Using PBEsol in ABINIT, we obtain the defect formation energy and density of states near the Fermi level of 6 point defects in crystals that contain tantalum. The table below lists the results.

```
crystal     crystal structure                                                             defect  defect formation energy (eV)  DOS within 0.4 eV of the Fermi level (states/eV per atom)
TaC                 NiAs type                                   O interstitial, cell of 37 atoms                        -0.164                                                      0.394
TiTaB4                 P6/mmm                                        B vacancy, cell of 23 atoms                         1.344                                                      0.166
TaNbAl6                  C2/m  Nb-on-Al antisite (next to 8 Al, 3 Nb and 1 Ta), cell of 24 atoms                         1.825                                                      0.328
Ta3NbSi4C8              I-4m2                                       Si vacancy, cell of 31 atoms                         2.340                                                      0.359
TaNb3O8                  Cmmm                          O vacancy (site 2 of 3), cell of 23 atoms                         5.679                                                      0.290
ScTaC2                   R-3m                                       Ta vacancy, cell of 27 atoms                         9.676                                                      0.336
```

Across the table, the defect formation energy gives no clear indication of the density of states near the Fermi level. The defect formation energy ranges from -0.164 eV for the O interstitial in TaC to 9.676 eV for the Ta vacancy in ScTaC2. Only neutral defects appear, and the reference for exchanged atoms is the pure elements.